### The energy above the bulk and mean nearest-neighbour distance of single layers

The table below lists the energy above the bulk and mean nearest-neighbour distance of 8 single layers, all calculated with SevenNet-0+D3(BJ) in SevenNet.

\begin{tabular}{lrr}
\hline
crystal & energy above the bulk (J/m²) & mean nearest-neighbour distance (Å) \\
\hline
ZrPbBr6 & 0.172 & 2.70 \\
BiTeCl & 0.241 & 2.98 \\
Bi2Te2Se & 0.389 & 3.05 \\
HfS2 & 0.425 & 2.54 \\
HfSe2 & 0.460 & 2.68 \\
Mo2Se3S & 0.501 & 2.47 \\
W2Se3S & 0.538 & 2.47 \\
WSe2 & 0.560 & 2.54 \\
\hline
\end{tabular}

In most cases, a crystal with a higher energy above the bulk has a smaller mean nearest-neighbour distance. Bi2Te2Se and ZrPbBr6 run against this tendency: the energy above the bulk of Bi2Te2Se is higher (0.389 J/m² against 0.172 J/m²), yet its mean nearest-neighbour distance is larger (3.05 Å against 2.70 Å).